The table lists the ionisation energy, minimum direct gap and electron affinity of 7 films that contain phosphorus, all calculated with r2SCAN+SOC in the unnamed plane-wave code. Before these calculations, all structures were relaxed with a different method, PBEsol.

```
crystal           crystal structure                    film  ionisation energy (eV)  minimum direct gap (eV)  electron affinity (eV)
ThAgPO(100)                       –  8 Å, Th at the surface                    3.26                      0.2                   3.078
ThHfAg2P2O2(100)                  –  8 Å, Hf at the surface                    4.06                      0.5                   3.614
Ga3Bi2P(100)                   Imm2                   4.2 Å                    4.72                      1.3                   3.615
ThZrAg2P2O2(100)                  –  8 Å, Zr at the surface                    3.95                      0.4                   3.631
TaPC2(11-20)                    R3m                   6.1 Å                    4.05                      0.5                   3.827
GaP(110)                          –  10 Å, P at the surface                    5.56                      1.9                   4.363
InBP2(11-20)                    R3m                   7.3 Å                    5.15                      1.0                   4.418
```

GaP(110) reaches the largest minimum direct gap in the table (1.9 eV), while ThAgPO(100) has the smallest (0.2 eV). The minimum direct gap and the ionisation energy tend to move together. Where the minimum direct gap is larger, the ionisation energy is mostly higher too.

Compare Ga3Bi2P(100) and InBP2(11-20): the minimum direct gap is 1.3 eV for Ga3Bi2P(100) and 1.0 eV for InBP2(11-20), while the ionisation energy is 4.72 eV and 5.15 eV. Against the tendency, the ionisation energy of Ga3Bi2P(100) is lower. The 3 crystals that contain oxygen have a mean minimum direct gap of 0.4 eV, the others one of 1.2 eV.